Crystals that contain aluminium: effective hole mass and minimum direct gap

We calculated effective hole mass and minimum direct gap for 10 crystals that contain aluminium with revPBE, running FLEUR MaX-R8.1. The values follow. Before these calculations, all structures had been relaxed with PBEsol. Mean atomic mass needs no calculation and is derived from the formula.

```
crystal,structure,hole mass (mₑ),minimum direct gap (eV),mean atomic mass (u)
Al4Sb3As,I-42m,0.196,1.14,69
Al2InAsP2,I-4m2,0.259,1.83,51
Al2GaAsP2,I-4m2,0.272,1.77,43
Al3As2P,Imm2,0.285,1.64,44
Al2AsP,R3m,0.296,2.30,40
Al2BAsP2,I-4m2,0.298,0.81,34
AlB2PN2,P3m1,0.376,1.16,18
Sc3Al2N5,C2/m,0.428,1.55,26
AlBN2,R-3m,0.682,3.48,16
ScAl2InO6,P-3m1,1.637,3.26,31
```

Mean atomic mass and effective hole mass tend to move in opposite directions in this table. An exception is ScAl2InO6. Its mean atomic mass, 31 u, is higher than that of AlB2PN2, 18 u, but its effective hole mass, 1.637 mₑ, is larger than the 0.376 mₑ of AlB2PN2. The effective hole mass averages 0.268 mₑ among the 6 crystals that contain arsenic and 0.781 mₑ among the rest.